The table lists minimum optical phonon frequency, maximum zone-centre phonon frequency without LO shift, mean nearest-neighbour distance and formation energy for 10 crystals with the half-Heusler structure, all calculated at the PBEsol level with CP2K 2026.2.

```
crystal  min. optical phonon at Γ (cm⁻¹)  max. phonon at Γ, no LO shift (cm⁻¹)  mean nearest-neighbour distance (Å)  formation energy (eV/atom)
LuPtSb                             142.8                                154.27                                 2.81                      -1.147
LuPdSb                             146.8                                164.99                                 2.80                      -1.059
VCoSi                              306.0                                376.12                                 2.32                      -0.573
TaNiSi                             242.1                                317.68                                 2.43                      -0.397
TaPtSi                             174.5                                255.71                                 2.58                      -0.367
TaCoSn                             181.5                                255.58                                 2.57                      -0.176
ZnCuP                              123.3                                219.85                                 2.43                      -0.084
VCoSn                              221.4                                258.08                                 2.50                      -0.030
NiRuSi                             228.4                                296.71                                 2.37                       0.048
ZnAuAs                              74.9                                110.34                                 2.65                       0.119
```

In general, the maximum zone-centre phonon frequency without LO shift falls as the mean nearest-neighbour distance rises, with a few departures. TaPtSi and ZnCuP go against this: TaPtSi has the larger mean nearest-neighbour distance (2.58 Å against 2.43 Å), yet its maximum zone-centre phonon frequency without LO shift is higher, 255.71 cm⁻¹ against 219.85 cm⁻¹. At 2.81 Å, the mean nearest-neighbour distance of LuPtSb is the largest in the set, while VCoSi sits at the bottom with 2.32 Å.